The table lists 11 point defects in crystals that contain molybdenum together with their gap between filled and empty levels and maximum shift of a host atom, as calculated with PBE+D3(BJ) in VASP.

| crystal | crystal structure | defect | gap between filled and empty levels (eV) | max. shift of a host atom (Å) |
|---|---|---|---|---|
| WMo3Se4S4 | Pm | Se-on-S antisite (site 2 of 4), cell of 24 atoms | 0.711 | 0.03 |
| MoSe2 | P6_3/mmc | Se vacancy, cell of 23 atoms | 0.228 | 0.06 |
| Mo4SeS7 | Pm | S vacancy (site 5 of 7), cell of 23 atoms | 0.188 | 0.04 |
| Mo4TeSe7 | P3m1 | Se vacancy (site 3 of 7), cell of 35 atoms | 0.125 | 0.06 |
| W3MoSe4S4 | Pmm2 | Se-on-S antisite (site 1 of 2), cell of 24 atoms | 0.795 | 0.03 |
| MoSeS | P-6m2 | Li interstitial, cell of 37 atoms | 0.000 | 1.42 |
| WMoSe2S2 | Cm | W-on-Mo antisite (next to 5 S and 1 Se), cell of 24 atoms | 0.737 | 0.01 |
| WMoSe3S | P3m1 | Se-on-W antisite, −2% biaxial strain in the (0001) plane, cell of 24 atoms | 0.000 | 0.15 |
| WMoTe2S2 | P-6m2 | W vacancy, −0.75% biaxial strain in the (0001) plane, cell of 23 atoms | 0.000 | 0.10 |
| Mo2Se3S | P-6m2 | Se vacancy (site 2 of 3), cell of 35 atoms | 0.364 | 0.04 |
| Mo2SeS3 | P-3m1 | Mo interstitial, cell of 37 atoms | 0.000 | 1.49 |

The mean gap between filled and empty levels is 0.449 eV among the 5 crystals that contain tungsten and 0.151 eV among those that don't. On the whole, the gap between filled and empty levels goes down as the maximum shift of a host atom goes up, although some crystals may not fit the trend. A case that breaks the pattern is the Se vacancy in MoSe2 next to the S vacancy in Mo4SeS7. Its maximum shift of a host atom is larger, 0.06 Å compared with 0.04 Å, and still its gap between filled and empty levels is larger, 0.228 eV compared with 0.188 eV.